**Single layers: calculated density of states near the Fermi level and work function**

The following table gives the density of states near the Fermi level and work function for 18 single layers. These values come from LDA calculations carried out in VASP.

| crystal | DOS within 0.2 eV of the Fermi level (states/eV per atom) | work function (eV) |
|---|---|---|
| Ti3Se5S | 0.295 | 5.596 |
| Ge2P2Te | 0.354 | 5.016 |
| TaNbSe2S2 | 0.529 | 5.197 |
| TiReSe4 | 0.454 | 5.515 |
| Bi3N4 | 0.598 | 6.413 |
| CuCl2 | 0.860 | 6.528 |
| ZrSn2Te6 | 0.339 | 5.306 |
| TiTaTe2S2 | 0.600 | 4.899 |
| MnPSe3 | 0.699 | 4.698 |
| TiVP2S6 | 0.333 | 4.468 |
| In2GeTe3S | 0.287 | 5.195 |
| La2TeI2 | 0.480 | 4.024 |
| NbSnS4 | 0.445 | 5.859 |
| CuI2 | 1.134 | 5.689 |
| Ga2TeSe2 | 0.286 | 5.476 |
| TiWSe4 | 0.530 | 5.717 |
| Bi3P4 | 0.654 | 5.560 |
| MnPTe3 | 0.913 | 4.569 |

Ordering the crystals by work function does not produce a recognizable trend in the density of states near the Fermi level.